For this screening we calculated the minimum direct gaps of 7 crystals that contain bromine using LDA as implemented in PySCF, and the results are collected in the table. The geometries used here come from an earlier relaxation with PBE. The mean atomic mass in the table is not a calculated result but follows directly from each formula.

```
crystal,structure,minimum direct gap (eV),mean atomic mass (u)
RbBrO3,R3m,3.892,42.7
NaBr,rock salt,3.633,51.4
K2IBr,P4/mmm,3.004,71.2
CsPbBr3,I4/mcm,1.841,116.0
AgBr,zinc blende,0.842,93.9
Cs3La3Si2Br4,Cc,0.524,99.3
CuBr,zinc blende,0.196,71.7
```

The minimum direct gap spans from 0.196 eV for CuBr up to 3.892 eV for RbBrO3. Crystals with a larger minimum direct gap mostly have a lower mean atomic mass, though the trend is not strict. An exception to this trend shows up with CsPbBr3 and CuBr. Although CsPbBr3 has the larger minimum direct gap of the two (1.841 eV against 0.196 eV), its mean atomic mass is higher, at 116.0 u against 71.7 u.